**Maximum gap near the Fermi level and substitution energy: calculated values for point defects in crystals that contain carbon**

This table gives calculated values of the maximum gap near the Fermi level and substitution energy for 18 point defects in crystals that contain carbon, obtained with PBE in GPAW.

```
crystal     crystal structure                                                              defect  max. gap near the Fermi level (eV)  substitution energy (eV)
GeSiC2                    R3m                                          In-doped, cell of 28 atoms                               0.287                      1.86
ZrSiC2                 P6_3mc                                          Bi-doped, cell of 32 atoms                               0.319                      4.46
CoCO3                    R-3c                                          Ni-doped, cell of 40 atoms                               0.483                     -0.08
LiBC                 P6_3/mmc                                          Ag-doped, cell of 54 atoms                               0.782                      2.93
Al4C3                    R-3m                                          Si-doped, cell of 28 atoms                               0.852                      1.89
HfSiC2                   P3m1                                          Al-doped, cell of 32 atoms                               1.011                      0.93
Si4SnC5                   R3m                                           B-doped, cell of 30 atoms                               1.093                      1.47
SiGe2Sn3C6                 Cm                                           B-doped, cell of 36 atoms                               1.117                      1.85
Ge3C5                   P-43m                                          Si-doped, cell of 64 atoms                               1.124                     -1.32
Si3Sn2C5                 P3m1                                           B-doped, cell of 30 atoms                               1.239                      1.22
Si5SnC6                    Cm                                          Al-doped, cell of 48 atoms                               1.374                     -0.91
SiSnC2                   P3m1                                          Sb-doped, cell of 32 atoms                               1.392                      1.57
SiC                    P6_3mc   B-doped, −1% biaxial strain in the (0001) plane, cell of 32 atoms                               1.420                      2.09
SiC7                    P-42m  H-doped, +0.8% biaxial strain in the (001) plane, cell of 32 atoms                               1.567                      0.53
LiC                      Immm  B-doped, −1.5% biaxial strain in the (100) plane, cell of 32 atoms                               1.752                      2.60
KYC4                     C2/m                                          Hf-doped, cell of 36 atoms                               1.954                      1.29
NaLiC2                   Imm2                                          Ca-doped, cell of 32 atoms                               2.994                      0.54
C                     diamond                                          As-doped, cell of 54 atoms                               3.748                     10.12
```

Here the maximum gap near the Fermi level and the substitution energy do not vary together in any recognizable way. No crystal in the table exceeds the substitution energy of As-doped C, which is 10.12 eV, and none falls below that of Si-doped Ge3C5, which is -1.32 eV. The defects carry no charge, and the atoms added or removed are exchanged with the pure elements.